**Elastic constant C44 and elastic constant C33 in a set of crystals of space group I4/mmm**

The table below lists the elastic constant C44 and elastic constant C33 of 10 crystals of space group I4/mmm, as calculated with PET-OMat-S in UPET.

| crystal | C44 (GPa) | C33 (GPa) |
|---|---|---|
| Li6SeS2 | 29.43 | 77 |
| GaRu3 | 102.72 | 340 |
| Nb4Sn3 | 59.04 | 213 |
| Ta2NbMo2C5 | 129.13 | 590 |
| In3Sn | 10.05 | 42 |
| YScSi | 43.68 | 151 |
| Mg8SiGe2Sn | 33.74 | 93 |
| Ta2WC3 | 134.95 | 654 |
| Ca4P2O | 41.48 | 120 |
| VNi2 | 91.33 | 339 |

- Ta2WC3 shows the highest elastic constant C44 in the table (134.95 GPa), while the lowest belongs to In3Sn (10.05 GPa).
- For these crystals, the elastic constant C44 and the elastic constant C33 place the entries in one and the same order.
- Separating the 3 crystals that contain tin from the others gives mean elastic constants C44 of 34.28 GPa and 81.82 GPa, respectively.